# Table of degree of spin polarisation near the Fermi level, density of states near the Fermi level and maximum atomic spin moment for crystals of space group P-4m2

Calculated quantities: degree of spin polarisation near the Fermi level, density of states near the Fermi level and maximum atomic spin moment. Set: 11 crystals of space group P-4m2. Method: PBE. Program: Quantum ESPRESSO.

| crystal | degree of spin polarisation (%) | DOS within 0.2 eV of the Fermi level (states/eV per atom) | max. spin moment of an atom (μB) |
|---|---|---|---|
| MnCoNi3Pd3 | 68.1 | 1.1 | 3.798 |
| Mn2Co3Pd3 | 47.2 | 1.1 | 3.691 |
| MnCoNi3Pt3 | 59.4 | 1.0 | 3.641 |
| Fe2Co3Pd3 | 62.5 | 0.8 | 3.107 |
| V3Ga2Fe3C2 | 29.3 | 0.9 | 1.741 |
| La2CoCuSb4 | 38.0 | 0.7 | 1.104 |
| RbVCuN2 | 76.7 | 0.4 | 0.793 |
| Hf2CoNi3Si4 | 2.2 | 0.6 | 0.478 |
| TiNbS4 | 92.4 | 0.7 | 0.453 |
| RbGaCuN2 | 13.9 | 0.4 | 0.373 |
| La2CuRuSb4 | 1.5 | 0.7 | 0.212 |

On the whole, density of states near the Fermi level follows maximum atomic spin moment. Entries with a larger maximum atomic spin moment mostly show a higher density of states near the Fermi level. Compare RbVCuN2 (maximum atomic spin moment 0.793 μB, density of states near the Fermi level 0.4 states/eV per atom) with La2CuRuSb4 (maximum atomic spin moment 0.212 μB, density of states near the Fermi level 0.7 states/eV per atom). Here the crystal with the larger maximum atomic spin moment has the lower density of states near the Fermi level.

The calculations leave open whether every crystal here can be made. Several may exist only on paper.